Calculated values of the ionisation energy and electron affinity follow for 12 films that contain oxygen. The method is r2SCAN+D3(BJ), and the program is the unnamed code.

\begin{tabular}{lrrrr}
\hline
crystal & crystal structure & film & ionisation energy (eV) & electron affinity (eV) \\
\hline
ZrTiO4(100) & Pmma & 9.7 Å & 6.68 & 4.05 \\
LaSO(110) & Cmce & 8.0 Å & 3.92 & 1.62 \\
ScTaO4(010) & P2/c & 17.0 Å & 7.32 & 2.76 \\
Na2Be2O3(001) & P2\_1/c & 4.9 Å & 4.92 & 1.32 \\
LaScO3(100) & Pnma & 8.6 Å & 5.92 & 1.86 \\
GeO2(10-11) & P3\_121 & 13.8 Å & 7.87 & 6.75 \\
NbAlO4(010) & Pbcn & 16.9 Å & 7.11 & 3.98 \\
V2O5(100) & Pmmn & 8.8 Å & 7.42 & 5.69 \\
CO2(001) & P4\_12\_12 & 16.9 Å & 9.43 & 3.12 \\
ScAlO3(11-20) & R3c & 10.2 Å & 6.93 & 2.45 \\
CuScO2(11-20) & P6\_3/mmc & 8.1 Å & 4.17 & 1.72 \\
SiO2(001) & rutile & 4.0 Å & 7.25 & 4.37 \\
\hline
\end{tabular}

In most cases, a crystal whose ionisation energy is higher also has a larger electron affinity. Compare ScTaO4(010) with ZrTiO4(100): the ionisation energy is 7.32 eV and 6.68 eV, so ScTaO4(010) has the higher ionisation energy. The electron affinity of ScTaO4(010) (2.76 eV) is nevertheless smaller than that of ZrTiO4(100) (4.05 eV). With ionisation energy values of 7.32 eV and 7.42 eV, ScTaO4(010) and V2O5(100) are nearly alike in this respect, yet their electron affinity is 2.76 eV and 5.69 eV, respectively. The ionisation energy ranges from 3.92 eV for LaSO(110) to 9.43 eV for CO2(001).